## Crystals that contain titanium: mean nearest-neighbour distance and formation energy

Below are 13 crystals that contain titanium. Their mean nearest-neighbour distance and formation energy were calculated using rVV10 as implemented in VASP 6.6.1.

```
crystal	structure	mean nearest-neighbour distance (Å)	formation energy (eV/atom)
Ti2SiGeO8	I-4m2	1.7514	-2.66
Ti4AlSnC2	P-6m2	2.3367	-0.69
TiCoSi	Pnma	2.4012	-0.73
Ti2VSe2S4	P3m1	2.4538	-1.15
Ti3WSi4	Pm	2.4807	-0.46
TiPBr	P3m1	2.5206	-0.94
TiTeS	Cm	2.5613	-0.93
TiNb2SnSe4S4	C2/m	2.5690	-0.84
Ti2MoSi4Ge2	C222	2.5711	-0.31
TiSn2Se2S4	C2/m	2.5732	-0.65
Ti2VSi4Ge2	C222	2.5755	-0.30
Ti3Cu	Pm-3n	2.5787	-0.05
TiPdTe4	P2/m	2.7797	-0.39
```

- Of these crystals, Ti3Cu has the highest formation energy, at −0.05 eV/atom, whilst Ti2SiGeO8 has the lowest formation energy, at −2.66 eV/atom.
- On the whole, the formation energy is higher where the mean nearest-neighbour distance is larger.
- One exception is TiPBr, whose mean nearest-neighbour distance of 2.5206 Å is larger than the 2.3367 Å of Ti4AlSnC2, whilst its formation energy, −0.94 eV/atom, is lower than −0.69 eV/atom.